We tabulate the maximum gap near the Fermi level and substitution energy for 14 point defects in crystals that contain selenium. Every entry was calculated. The method is rev-vdW-DF2, and the program is Quantum ESPRESSO.

| crystal | crystal structure | defect | max. gap near the Fermi level (eV) | substitution energy (eV) |
|---|---|---|---|---|
| Ge2SeS | Pmn2_1 | Sn-doped, cell of 32 atoms | 0.90 | -0.43 |
| SbSeI | P2_1/c | Br-doped, cell of 36 atoms | 1.25 | -0.24 |
| ZrSe2 | CdI2 type | Y-doped, cell of 27 atoms | 0.24 | -0.21 |
| GeBi2Se4 | R3m | Sb-doped, cell of 28 atoms | 0.30 | 0.13 |
| MoTeSe | P-3m1 | P-doped, +1.2% biaxial strain in the (0001) plane, cell of 24 atoms | 0.29 | 0.30 |
| SnSb2Te2Se2 | R3m | Bi-doped, cell of 28 atoms | 0.24 | 0.60 |
| BiSb3Se6 | R3m | Si-doped, cell of 30 atoms | 0.21 | 0.69 |
| WTeSe | P-6m2 | P-doped, cell of 24 atoms | 0.38 | 0.94 |
| SnBiSbSe4 | R3m | As-doped, cell of 28 atoms | 0.25 | 0.94 |
| WMoTe2Se2 | P-6m2 | P-doped, cell of 24 atoms | 0.22 | 0.97 |
| Mo2Se3S | P3m1 | Br-doped, cell of 24 atoms | 0.42 | 1.01 |
| W2Se3S | P3m1 | P-doped, cell of 24 atoms | 0.71 | 1.13 |
| WSeS | P-6m2 | P-doped, cell of 24 atoms | 0.65 | 1.67 |
| ScAlSe3 | P3m1 | Pb-doped, cell of 35 atoms | 1.54 | 2.04 |

Pb-doped ScAlSe3 has the highest substitution energy in the table, at 2.04 eV. Sn-doped Ge2SeS has the lowest, at -0.43 eV. The substitution energy and the maximum gap near the Fermi level seem unrelated in this set. The mean substitution energy is 1.18 eV for the 4 crystals that contain tungsten. It is 0.48 eV for the others.

Defects are taken as neutral. The reference for exchanged atoms is the pure elements.